### Calculated electron affinity and minimum direct gap for films that contain oxygen

Using SIESTA and BLYP, we determined the electron affinity and minimum direct gap of 9 films that contain oxygen. The table summarizes these results. All calculations used structures previously relaxed with r2SCAN.

| crystal | crystal structure | film | electron affinity (eV) | minimum direct gap (eV) |
|---|---|---|---|---|
| NaNO2(010) | Imm2 | 10.8 Å | 3.93 | 2.027 |
| LuVO4(110) | I4_1/amd | 7.5 Å | 4.51 | 2.659 |
| TiO2(010) | Pbca | 13.8 Å | 5.16 | 2.297 |
| Au2O3(010) | Fdd2 | 12.8 Å | 6.08 | 0.315 |
| Ta2O5(010) | Cmmm | 19.5 Å | 4.23 | 1.893 |
| In2O3(010) | Pbcn | 11.0 Å | 5.73 | 0.326 |
| LaClO(100) | P4/nmm | 12.4 Å | 1.21 | 4.316 |
| NaNbO3(11-20) | R3c | 8.2 Å | 3.93 | 2.919 |
| TaInO4(001) | P2/c | 10.3 Å | 3.72 | 2.681 |

The calculations placed Au2O3(010) at the top of the range in electron affinity, with 6.08 eV, and LaClO(100) at the bottom, with 1.21 eV. The data showed a general tendency for the minimum direct gap to be smaller where the electron affinity was larger. One deviation concerned LuVO4(110) and NaNO2(010). Although LuVO4(110) had the larger electron affinity, with 4.51 eV against 3.93 eV, its minimum direct gap (2.659 eV) was larger than that of NaNO2(010) (2.027 eV).